**Table of maximum shift of a host atom and outward shift of the neighbours for rhodium vacancies**

The table lists the maximum shift of a host atom and outward shift of the neighbours of 10 rhodium vacancies. All values were calculated with r2SCAN in VASP.

| crystal | crystal structure | defect | max. shift of a host atom (Å) | mean outward shift of neighbours (Å) |
|---|---|---|---|---|
| TiRh3 | Cu3Au type | Rh vacancy, cell of 31 atoms | 0.02 | −0.02 |
| AlRh3 | P6_3/mmc | Rh vacancy, cell of 23 atoms | 0.06 | −0.03 |
| Al3NiPtRh | P4mm | Rh vacancy, cell of 23 atoms | 0.06 | −0.06 |
| LaRh3B2 | P6/mmm | Rh vacancy, cell of 35 atoms | 0.10 | 0.04 |
| BaRh2 | cubic Laves | Rh vacancy, cell of 23 atoms | 0.18 | 0.13 |
| CaRh2 | cubic Laves | Rh vacancy, cell of 23 atoms | 0.08 | 0.04 |
| Rh2O3 | R-3c | Rh vacancy, cell of 39 atoms | 0.17 | 0.10 |
| RhSi | P2_13 | Rh vacancy, cell of 31 atoms | 0.15 | −0.02 |
| Al4NiRhRu2 | Pmm2 | Rh vacancy, cell of 31 atoms | 0.07 | −0.02 |
| Rh2Bi | antifluorite | Rh vacancy, cell of 23 atoms | 0.08 | −0.08 |

- The Rh vacancy in BaRh2 has the largest outward shift of the neighbours in the table, at 0.13 Å. The Rh vacancy in Rh2Bi has the smallest, at −0.08 Å.
- Where the maximum shift of a host atom is larger, the outward shift of the neighbours is mostly larger too.
- The Rh vacancy in Rh2Bi is an exception. Its maximum shift of a host atom is larger than that of the Rh vacancy in TiRh3, 0.08 Å against 0.02 Å. Yet its outward shift of the neighbours is smaller, −0.08 Å against −0.02 Å.
- The crystals that contain aluminium number 3. They have a mean outward shift of the neighbours of −0.04 Å. For the rest it is 0.03 Å.